Density, mean nearest-neighbour distance, density of states near the Fermi level and formation energy of crystals of two elements

The table lists the density, mean nearest-neighbour distance, density of states near the Fermi level and formation energy of 17 crystals of two elements, all calculated with TPSS in VASP 6.6.1.

```json
[
  {"crystal": "TiV2 (cubic Laves)", "density (g/cm³)": 5.68, "mean nearest-neighbour distance (Å)": 2.64, "DOS within 0.2 eV of the Fermi level (states/eV per atom)": 2.64, "formation energy (eV/atom)": 0.0998},
  {"crystal": "Ni3Pt (Cu3Au type)", "density (g/cm³)": 12.98, "mean nearest-neighbour distance (Å)": 2.56, "DOS within 0.2 eV of the Fermi level (states/eV per atom)": 1.46, "formation energy (eV/atom)": -0.0610},
  {"crystal": "V3S2 (R32)", "density (g/cm³)": 5.06, "mean nearest-neighbour distance (Å)": 2.29, "DOS within 0.2 eV of the Fermi level (states/eV per atom)": 1.17, "formation energy (eV/atom)": -0.4471},
  {"crystal": "NiRu2 (P-62m)", "density (g/cm³)": 11.44, "mean nearest-neighbour distance (Å)": 2.58, "DOS within 0.2 eV of the Fermi level (states/eV per atom)": 1.16, "formation energy (eV/atom)": 0.1180},
  {"crystal": "NiMo5 (P-6m2)", "density (g/cm³)": 9.89, "mean nearest-neighbour distance (Å)": 2.68, "DOS within 0.2 eV of the Fermi level (states/eV per atom)": 1.13, "formation energy (eV/atom)": 0.3619},
  {"crystal": "Hf3Pt (Pm-3n)", "density (g/cm³)": 15.71, "mean nearest-neighbour distance (Å)": 2.76, "DOS within 0.2 eV of the Fermi level (states/eV per atom)": 1.11, "formation energy (eV/atom)": -0.5274},
  {"crystal": "ZnPt3 (Cu3Au type)", "density (g/cm³)": 18.27, "mean nearest-neighbour distance (Å)": 2.76, "DOS within 0.2 eV of the Fermi level (states/eV per atom)": 0.91, "formation energy (eV/atom)": -0.3291},
  {"crystal": "PtW3 (Pm-3n)", "density (g/cm³)": 19.94, "mean nearest-neighbour distance (Å)": 2.57, "DOS within 0.2 eV of the Fermi level (states/eV per atom)": 0.89, "formation energy (eV/atom)": 0.0091},
  {"crystal": "FeNi3 (Cu3Au type)", "density (g/cm³)": 8.96, "mean nearest-neighbour distance (Å)": 2.48, "DOS within 0.2 eV of the Fermi level (states/eV per atom)": 0.73, "formation energy (eV/atom)": -0.0845},
  {"crystal": "BaSi2 (P6/mmm)", "density (g/cm³)": 4.34, "mean nearest-neighbour distance (Å)": 2.74, "DOS within 0.2 eV of the Fermi level (states/eV per atom)": 0.58, "formation energy (eV/atom)": -0.3893},
  {"crystal": "SrGa2 (P6/mmm)", "density (g/cm³)": 4.88, "mean nearest-neighbour distance (Å)": 2.82, "DOS within 0.2 eV of the Fermi level (states/eV per atom)": 0.45, "formation energy (eV/atom)": -0.5211},
  {"crystal": "Ni5Si3 (Cmmm)", "density (g/cm³)": 7.32, "mean nearest-neighbour distance (Å)": 2.35, "DOS within 0.2 eV of the Fermi level (states/eV per atom)": 0.44, "formation energy (eV/atom)": -0.5402},
  {"crystal": "AgPt (NiAs type)", "density (g/cm³)": 15.73, "mean nearest-neighbour distance (Å)": 2.79, "DOS within 0.2 eV of the Fermi level (states/eV per atom)": 0.40, "formation energy (eV/atom)": -0.0476},
  {"crystal": "IrPb (P6/mmm)", "density (g/cm³)": 15.33, "mean nearest-neighbour distance (Å)": 2.82, "DOS within 0.2 eV of the Fermi level (states/eV per atom)": 0.38, "formation energy (eV/atom)": 0.3523},
  {"crystal": "ZnCu (CsCl type)", "density (g/cm³)": 8.63, "mean nearest-neighbour distance (Å)": 2.53, "DOS within 0.2 eV of the Fermi level (states/eV per atom)": 0.24, "formation energy (eV/atom)": -0.1007},
  {"crystal": "BeAu (CsCl type)", "density (g/cm³)": 13.33, "mean nearest-neighbour distance (Å)": 2.55, "DOS within 0.2 eV of the Fermi level (states/eV per atom)": 0.23, "formation energy (eV/atom)": -0.1291},
  {"crystal": "SiSn3 (R3m)", "density (g/cm³)": 5.01, "mean nearest-neighbour distance (Å)": 2.69, "DOS within 0.2 eV of the Fermi level (states/eV per atom)": 0.06, "formation energy (eV/atom)": 0.1242}
]
```

Plot mean nearest-neighbour distance against formation energy for this set and you get a scatter without an obvious trend.